Results for crystals that contain tin: mean nearest-neighbour distance, formation energy and density

Calculations with SG4 in VASP 6.6.1 gave the mean nearest-neighbour distance, formation energy and density of the 13 crystals that contain tin listed here. The column for mean atomic mass was derived from the chemical formula, not calculated.

```
crystal               mean atomic mass (u)  mean nearest-neighbour distance (Å)  formation energy (eV/atom)  density (g/cm³)
Cu2SnTe3 (Imm2)                     104.77                               2.5808                       -0.08            6.247
Cu2ZnSnSe4 (I-4)                     78.38                               2.4186                       -0.35            5.750
CuAgAuSn (Pmmm)                     121.77                               2.8606                       -0.05           12.001
SnPb3Te4 (Pm-3m)                    156.34                               3.1900                       -0.33            7.998
Cd2GeSnP4 (P1)                       67.51                               2.3906                       -0.01            4.756
CdCu4HgSn2Te8 (Amm2)                114.09                               2.6134                       -0.12            6.443
Sn3PbTe4 (Pm-3m)                    134.22                               3.1466                       -0.31            7.154
InAu2SnSb (P3m1)                    149.85                               2.8005                       -0.10           10.537
CuAgHgSnSe4 (I-4)                   100.83                               2.4688                       -0.22            6.524
ZnSnTe2 (R-3m)                      109.82                               2.9137                       -0.23            6.991
SnTe (rock salt)                    123.16                               3.1236                       -0.31            6.710
PtSn3Te8 (P-3m1)                    131.00                               2.8361                       -0.22            7.770
Cu2SnS3 (Imm2)                       57.00                               2.2933                       -0.32            4.863
```

At -0.01 eV/atom, Cd2GeSnP4 showed the highest formation energy of the table. Cu2ZnSnSe4 showed the lowest formation energy, at -0.35 eV/atom. Comparing mean nearest-neighbour distance with formation energy for these crystals gave no clear tendency in either direction. A similar mean nearest-neighbour distance did not mean a similar formation energy: Cu2ZnSnSe4 and Cd2GeSnP4 had 2.4186 Å and 2.3906 Å, yet -0.35 eV/atom and -0.01 eV/atom.